Crystals of the CsCl type: lattice parameters a

We look at 9 crystals of the CsCl type. Their lattice parameters a were calculated with PBE+D4. The code was the unnamed code. The mean atomic mass does not depend on the method. It follows from the formula.

| crystal | a (Å) | mean atomic mass (u) |
|---|---|---|
| TlI | 4.25 | 165.6 |
| TlBr | 4.13 | 142.1 |
| TiCo | 2.96 | 53.4 |
| PdIn | 3.27 | 110.6 |
| FeAl | 2.84 | 41.4 |
| LiH | 2.49 | 4.0 |
| RhAl | 2.97 | 64.9 |
| TlCl | 3.95 | 119.9 |
| IrAl | 2.98 | 109.6 |

Sorted by mean atomic mass, the crystals stand in exactly the same order as sorted by lattice parameter a. There is no exception. TlI has the largest lattice parameter a, at 4.25 Å. LiH has the smallest, at 2.49 Å.